# Density, volume per atom and band gap for a set of crystals of space group Cm

Here you find 13 crystals of space group Cm. For each of them, the density, volume per atom and band gap were calculated with PBE+D3(BJ) in SIESTA, and the table shows the results.

| crystal | density (g/cm³) | volume per atom (Å³) | band gap (eV) |
|---|---|---|---|
| AlGaO3 | 4.729 | 10.2 | 3.00 |
| Al2GaInO6 | 5.141 | 10.8 | 2.03 |
| AlGa3As2P2 | 4.265 | 21.8 | 1.22 |
| GaAlAs2 | 4.399 | 23.3 | 1.11 |
| Al3SbAsP | 3.545 | 24.1 | 0.72 |
| Ga3SbAsP | 4.981 | 24.3 | 0.00 |
| Ga3InAs4 | 5.220 | 24.8 | 0.00 |
| Al3In3Se4S2 | 4.339 | 25.7 | 1.07 |
| Sb3AsTe3Se3 | 6.090 | 28.9 | 0.00 |
| Mg6Te3Se2S | 3.407 | 29.2 | 1.99 |
| Cd3TeSeS | 5.378 | 29.6 | 0.60 |
| In3SbAsP | 5.292 | 29.9 | 0.00 |
| Ga3In3Sb4As2 | 5.477 | 30.1 | 0.00 |

- The band gap and the volume per atom tend to move in opposite directions in this table, although not every pair of crystals follows the pattern.
- Not every pair fits. Take Mg6Te3Se2S (band gap 1.99 eV, volume per atom 29.2 Å³) and Al3SbAsP (band gap 0.72 eV, volume per atom 24.1 Å³): Mg6Te3Se2S has the larger band gap, yet its volume per atom is larger.
- With 30.1 Å³, the volume per atom of Ga3In3Sb4As2 is the largest in this table. The volume per atom of AlGaO3, 10.2 Å³, is the smallest.

Keep in mind that PBE+D3(BJ) usually gives band gaps that are smaller than measured.